Computed electron affinity, minimum direct gap and ionisation energy of selected films with (11-20) faces that contain selenium

The electron affinity, minimum direct gap and ionisation energy of 7 films with (11-20) faces that contain selenium were computed with the unnamed code, using PBE, and are shown in the following table.

| crystal | crystal structure | film | electron affinity (eV) | minimum direct gap (eV) | ionisation energy (eV) |
|---|---|---|---|---|---|
| Zn2SeS(11-20) | P3m1 | 4.0 Å | 3.26 | 2.8 | 6.03 |
| MgCdSe2(11-20) | R3m | 6.5 Å | 3.87 | 2.0 | 5.85 |
| Cd3Hg2SeS4(11-20) | R3m | 8.5 Å | 4.62 | 1.2 | 5.78 |
| Zn2TeSe(11-20) | – | 8 Å, Te at the surface | 3.41 | 2.1 | 5.56 |
| CdSnTeSe(11-20) | R3m | 8.7 Å | 3.98 | 1.2 | 4.74 |
| PtTeSe(11-20) | P3m1 | 3.9 Å | 4.19 | 1.0 | 4.69 |
| SnPbSeS(11-20) | R3m | 10.7 Å | 3.80 | 0.8 | 4.40 |

Crystals with a higher ionisation energy mostly have a larger minimum direct gap as well. The tendency does not hold for MgCdSe2(11-20) and Zn2TeSe(11-20). With 5.85 eV against 5.56 eV, MgCdSe2(11-20) has the higher ionisation energy, but with 2.0 eV against 2.1 eV, its minimum direct gap is smaller.